We calculated the change in volume per atom, density of states near the Fermi level and distance to the site's neighbours of 10 point defects in crystals that contain osmium with PBEsol, using the unnamed code, and the results are collected in the following table.

| crystal | crystal structure | defect | change in volume (%) | DOS within 0.4 eV of the Fermi level (states/eV per atom) | mean distance to neighbours (Å) |
|---|---|---|---|---|---|
| Os | hcp | 4.17% Ag, +1.5% biaxial strain in the (0001) plane | 0.294 | 0.663 | 2.760 |
| LuOs3B2 | P6/mmm | Ru-doped, cell of 36 atoms | -0.117 | 0.564 | 2.168 |
| LiOsO3 | R-3c | Na-doped, cell of 40 atoms | 1.479 | 0.540 | 2.125 |
| Li2NbOsO6 | R-3 | Te-doped, cell of 40 atoms | 0.108 | 0.257 | 1.934 |
| ZrOs2 | P6_3/mmc | Hf-doped, cell of 36 atoms | -0.085 | 0.889 | 3.068 |
| ThOs2Si2 | I4/mmm | Ru-doped, cell of 25 atoms | -0.073 | 0.492 | 2.389 |
| ThOs2B2 | Fddd | Zr-doped, cell of 30 atoms | -1.245 | 0.374 | 2.951 |
| CsOs2O6 | Fd-3m | N-doped, cell of 36 atoms | -0.109 | 0.523 | 1.785 |
| ScOs2 | P6_3/mmc | Hf-doped, cell of 36 atoms | 0.020 | 0.897 | 3.060 |
| OsMo3 | Pm-3n | Ru-doped, cell of 32 atoms | -0.094 | 0.968 | 2.762 |

- Of all entries, Na-doped LiOsO3 shows the largest change in volume per atom, 1.479 %, and Zr-doped ThOs2B2 the smallest, -1.245 %.
- The distance to the site's neighbours and the change in volume per atom appear to be unrelated in this table.
- Separating the 3 crystals that contain oxygen from the others gives mean values of the change in volume per atom of 0.493 % and -0.186 %, respectively.